## Computed electron affinity and band gap of selected sheets that contain tellurium

This table gives the electron affinity and band gap of 9 sheets that contain tellurium, as obtained from LDA calculations carried out in SIESTA. Before these calculations, the structures were relaxed with a different method, rev-vdW-DF2.

\begin{tabular}{lrrr}
\hline
crystal & form & electron affinity (eV) & band gap (eV) \\
\hline
GaBi2SbTe6 & 2 layers & 4.871 & 0.2 \\
SnSb2Te4 & 2 layers & 4.509 & 0.4 \\
GeSnSb4Te8 & single layer & 4.423 & 0.6 \\
GeBi2Te4 & 2 layers & 4.394 & 0.6 \\
MoTe2 & 2 layers & 4.126 & 1.0 \\
WMoTe4 & 2 layers & 4.038 & 1.0 \\
WTeSe & 2 layers & 3.965 & 1.1 \\
WTe2 & 3 layers & 3.945 & 1.0 \\
W2Te3Se & 2 layers & 3.848 & 1.0 \\
\hline
\end{tabular}

Looking down the table, one sees that the electron affinity mostly runs opposite to the band gap: crystals with a larger band gap usually have a smaller electron affinity. A comparison of WTeSe with W2Te3Se runs against this tendency: WTeSe has a larger band gap (1.1 eV against 1.0 eV), and yet its electron affinity, 3.965 eV, is larger than the 3.848 eV of W2Te3Se.